### Table of mean nearest-neighbour distance and effective electron mass for crystals that contain antimony

For 14 crystals that contain antimony, the table gives the mean nearest-neighbour distance and effective electron mass as calculated with PBEsol in VASP 6.6.1. The mean atomic mass follows from the formula alone and was not calculated.

```
crystal      structure  mean nearest-neighbour distance (Å)  mean atomic mass (u)  electron mass (mₑ)
Cs2BiSbTe4        C2/m                                 3.26                 138.4                0.14
K2BiSbTe4         C2/m                                 3.19                 114.9                0.14
HfFe2MoSb2         R3m                                 2.48                 104.9                0.41
Al2InSb3         I-4m2                                 2.70                  89.0                0.05
Al2InSb2As       I-4m2                                 2.61                  81.2                0.04
Al7Sb6As           R3m                                 2.62                  71.0                0.12
Mg2Ge2SbAs3         C2                                 2.51                  67.5                0.06
Al6Sb2As3P          C2                                 2.47                  55.1                0.32
K2TaSbO6        P4/mmm                                 2.15                  47.7                0.23
K2Mg2SbP          Imma                                 2.95                  46.6                0.17
NbSb3O10            Cm                                 1.97                  44.2                0.47
NaSbO3          P4/mbm                                 2.07                  38.5                0.36
Li2NbSbO6           R3                                 1.98                  32.5                0.74
LiSbF6             R-3                                 1.92                  30.3                1.03
```

Cs2BiSbTe4 tops the table in mean nearest-neighbour distance with 3.26 Å, while LiSbF6 is at the bottom with 1.92 Å. Crystals with a higher mean atomic mass mostly have a larger mean nearest-neighbour distance as well. HfFe2MoSb2 and K2Mg2SbP are an exception. With 104.9 u against 46.6 u, HfFe2MoSb2 has the higher mean atomic mass, yet its mean nearest-neighbour distance of 2.48 Å is smaller than the 2.95 Å of K2Mg2SbP.